# Lattice parameter a and density of crystals of space group P4/nmm that contain arsenic

Calculations with PET-OMat-S in UPET 0.3.1 provide the lattice parameter a and density of the 9 crystals of space group P4/nmm that contain arsenic shown in the table below.

```
crystal    a (Å)  density (g/cm³)
CoWAs      3.649            12.81
NiRhAs     3.590             9.80
SrPdPtAs2  4.508             8.75
LaNi2As2   4.254             7.83
MnAgAs     3.847             7.53
SrPd2As2   4.501             7.30
SrNi2As2   4.238             6.75
YFeAsO     3.873             6.37
LiFeAs     3.724             5.26
```

Of the crystals listed, SrPdPtAs2 has the largest lattice parameter a, at 4.508 Å, and NiRhAs the smallest lattice parameter a, at 3.590 Å. No clear relation between the lattice parameter a and the density is evident in this table.